Listed below are 14 crystals that contain ruthenium together with their density, Poisson's ratio and minimum optical phonon frequency. All values were calculated with SevenNet-0 using SevenNet.

| crystal | structure | density (g/cm³) | Poisson's ratio | min. optical phonon at Γ (cm⁻¹) |
|---|---|---|---|---|
| Nb3RuO8 | R-3 | 6.4 | 0.37 | -92.75 |
| Sr2RuPbO6 | P4/mmm | 6.6 | 0.32 | -195.29 |
| BaSrRu2O6 | Fm-3m | 6.7 | 0.33 | -134.30 |
| Al3Co2CuRu2 | P2/m | 7.6 | 0.33 | 90.23 |
| Ti2PdRuGe4 | Pm | 7.6 | 0.39 | 78.68 |
| Ba2TaRuO6 | Fm-3m | 7.8 | 0.32 | 104.12 |
| TiNbRuMo | F-43m | 8.8 | 0.43 | 84.35 |
| PdRuGe2 | P2_1 | 9.6 | 0.41 | 54.39 |
| Fe2Ru | Fmmm | 9.8 | 0.40 | 74.25 |
| Ru6Si2B | P-62m | 9.9 | 0.46 | 31.29 |
| Co3Ru | Cmc2_1 | 10.0 | 0.39 | 94.01 |
| FeRu | R-3m | 10.7 | 0.44 | 52.97 |
| NiRu2 | P-3m1 | 11.1 | 0.44 | 52.89 |
| TaCo3Ru3Mo | P-4m2 | 11.7 | 0.43 | 64.90 |

No clear relation between minimum optical phonon frequency and density is seen in this table. The highest minimum optical phonon frequency in the table is found for Ba2TaRuO6 (104.12 cm⁻¹), the lowest for Sr2RuPbO6 (-195.29 cm⁻¹). The 4 crystals that contain oxygen have a mean minimum optical phonon frequency of -79.56 cm⁻¹, the others one of 67.80 cm⁻¹.

Imaginary phonon frequencies are given as negative values in this table, and their presence indicates that the structure is not stable as it stands.